The table lists the lattice parameter a, band gap and formation energy of 11 crystals of space group Cmm2 that contain tin, calculated with r2SCAN in VASP 6.6.1.

| crystal | a (Å) | band gap (eV) | formation energy (eV/atom) |
|---|---|---|---|
| Si3Ge2SnC2 | 6.337 | 0.0 | 0.38 |
| Si5Sn2Pb | 8.245 | 0.0 | 0.23 |
| YNbV5Sn6 | 5.527 | 0.0 | -0.27 |
| YNb5VSn6 | 5.758 | 0.0 | -0.34 |
| Ti4PdPt3Si2Sn2 | 8.495 | 0.9 | -0.90 |
| MgSn2O3 | 5.395 | 1.0 | -1.76 |
| SiGeSn2O8 | 6.393 | 2.3 | -2.06 |
| TiGeSn2O8 | 6.556 | 2.4 | -2.22 |
| ZrGeSn2O8 | 6.639 | 2.6 | -2.30 |
| HfGeSn2O8 | 6.622 | 2.6 | -2.34 |
| Ba3Ti2SnO9 | 5.696 | 2.9 | -3.14 |

Of the crystals in the table, 6 contain oxygen. Their mean band gap is 2.3 eV, against 0.2 eV for the remaining ones. Crystals with a higher formation energy mostly have a smaller band gap.